# Crystals of space group I4/mmm: mean nearest-neighbour distance and formation energy

Below are the mean nearest-neighbour distance and formation energy of 17 crystals of space group I4/mmm. All values come from rSCAN calculations run in VASP 6.6.1.

```
crystal	mean nearest-neighbour distance (Å)	formation energy (eV/atom)
BaRu2As2	2.63	-0.805
BaNi2As2	2.56	-0.749
BaZn2As2	2.74	-0.797
NdAu2Ge2	2.70	-0.583
Zr2Hf3O10	2.18	-3.827
NdAu2Si2	2.61	-0.648
Hf2Ti3N5	2.13	-1.974
ZrHf2C3	2.31	-1.143
Hf3Nb2O10	2.17	-3.295
ZrTa2C3	2.23	-0.856
NdAu2Sn2	2.90	-0.559
Sn3Te2S	2.99	-0.257
TiNb2N3	2.13	-1.457
Hf3Ti2O10	2.13	-3.527
Hf2W3N5	2.15	-0.769
HfCo2Si2	2.35	-0.720
W2Mo	2.73	0.002
```

At 0.002 eV/atom, the formation energy of W2Mo is the highest in the set, while Zr2Hf3O10 comes lowest with −3.827 eV/atom. In general, the formation energy is higher where the mean nearest-neighbour distance is larger, with some exceptions. The trend does not hold for BaZn2As2 and NdAu2Si2. Although BaZn2As2 has the larger mean nearest-neighbour distance (2.74 Å against 2.61 Å), its formation energy is lower: −0.797 eV/atom against −0.648 eV/atom. In the comparison of Zr2Hf3O10 with TiNb2N3, we found a further exception. Here Zr2Hf3O10 has the larger mean nearest-neighbour distance (2.18 Å versus 2.13 Å for TiNb2N3), and still its formation energy is lower (−3.827 eV/atom versus −1.457 eV/atom). With one element moving down its group, the formation energy rises throughout: NdAu2Si2 −0.648 eV/atom, NdAu2Ge2 −0.583 eV/atom, NdAu2Sn2 −0.559 eV/atom.